The table below lists 17 crystals of four elements with their product of resistivity and mean free path, c-axis Drude plasma energy and elastic constant C12. All of these values come from PBEsol calculations run in the unnamed plane-wave code.

```
crystal	structure	resistivity × mean free path (×10⁻¹⁶ Ω m²)	c-axis Drude plasma energy (eV)	C12 (GPa)
TaVCN	P-6m2	9.20	7.32	294.1
HfPdRuSi2	I-4m2	12.68	6.09	158.1
ZrPtRuSi2	I-4m2	12.91	6.01	153.4
TiTaRhRu	P4mm	8.25	5.55	154.7
ZrAlCuAg	P4mm	10.25	5.10	109.7
Nb2VCN2	I4/mmm	5.62	5.08	287.9
HfTaNbRu3	P4mm	9.88	4.72	158.0
NbGaRhRu	P4mm	10.58	4.35	171.0
Al3CoNiRu	P3m1	13.42	4.33	127.0
NbVBC	R3m	10.92	4.27	164.1
WMoSiGe	P3m1	18.14	4.20	136.0
TaNbVC3	I4mm	8.84	3.46	238.3
TiNb2CN2	I4/mmm	7.22	3.24	292.8
Zr2MoC2N	P3m1	16.55	3.02	150.0
TiAlCoPt	P4mm	10.15	2.50	210.9
CoNiCuMo	I-4m2	9.48	2.03	235.1
Ga2InAsN2	P3m1	54.17	1.34	76.8
```

Roughly speaking, the crystals with the higher elastic constant C12 are the ones with the smaller product of resistivity and mean free path, though there are exceptions. One pair that breaks the pattern is TiAlCoPt and TiTaRhRu. The elastic constant C12 of TiAlCoPt is 210.9 GPa and that of TiTaRhRu is 154.7 GPa, yet the product of resistivity and mean free path of TiAlCoPt, 10.15 ×10⁻¹⁶ Ω m², is larger than the 8.25 ×10⁻¹⁶ Ω m² of TiTaRhRu.

The same thing happens with ZrPtRuSi2 and ZrAlCuAg. ZrPtRuSi2 has a higher elastic constant C12 than ZrAlCuAg (153.4 GPa versus 109.7 GPa), and still its product of resistivity and mean free path is larger, 12.91 ×10⁻¹⁶ Ω m² compared with 10.25 ×10⁻¹⁶ Ω m². The 6 crystals that contain carbon have a mean elastic constant C12 of 237.9 GPa. For the rest, the mean is 153.7 GPa. Of all the crystals here, TaVCN has the highest elastic constant C12, at 294.1 GPa, and Ga2InAsN2 has the lowest, at 76.8 GPa.